## Table of crystals that contain aluminium with their computed mean nearest-neighbour distance, density and minimum direct gap

For 13 crystals that contain aluminium we calculated the mean nearest-neighbour distance, density and minimum direct gap with LDA in GPAW 26.7.0, and the table collects the results. Keep in mind that the mean atomic mass comes from the formula, not from the calculations.

| crystal | structure | mean nearest-neighbour distance (Å) | density (g/cm³) | minimum direct gap (eV) | mean atomic mass (u) |
|---|---|---|---|---|---|
| AlGaIn2N4 | P-42m | 1.965 | 6.22 | 0.95 | 48 |
| LiAlO2 | R-3m | 1.950 | 3.47 | 6.76 | 16 |
| AlIn3As4 | I-42m | 2.506 | 5.38 | 0.21 | 84 |
| Al5GaAs6 | Pmm2 | 2.439 | 4.05 | 1.30 | 55 |
| AlAs | Pa-3 | 2.409 | 4.13 | 0.37 | 51 |
| Al3InAsP3 | Pmm2 | 2.391 | 3.48 | 1.41 | 45 |
| Al2InAsP2 | I-4m2 | 2.404 | 3.80 | 1.65 | 51 |
| Al2GaAsP2 | P3m1 | 2.366 | 3.46 | 1.60 | 43 |
| ZnAl2O4 | spinel | 1.906 | 4.73 | 4.23 | 26 |
| Al2HgS4 | I-4 | 2.288 | 4.25 | 2.21 | 55 |
| AlGaSbAs | R3m | 2.490 | 4.87 | 0.47 | 73 |
| Al2GaInP4 | P-42m | 2.378 | 3.56 | 1.50 | 45 |
| KAlO2 | Fd-3m | 2.115 | 2.59 | 2.87 | 25 |

In general, a higher mean atomic mass comes with a higher density in this table, with some exceptions. Not every pair fits. For Al2InAsP2 the mean atomic mass is 51 u and for ZnAl2O4 it is 26 u, so Al2InAsP2 is ahead there. Its density, however, is lower: 3.80 g/cm³ for Al2InAsP2, 4.73 g/cm³ for ZnAl2O4. Compare the volumes per atom: 22.27 Å³ for Al2InAsP2 and 9.20 Å³ for ZnAl2O4. The extra room in Al2InAsP2 more than makes up for its heavier atoms, and because density is mean atomic mass over volume per atom, that explains why Al2InAsP2 is less dense. Averaged over the 4 crystals that contain phosphorus, the density is 3.58 g/cm³. Over the remaining crystals it is 4.41 g/cm³.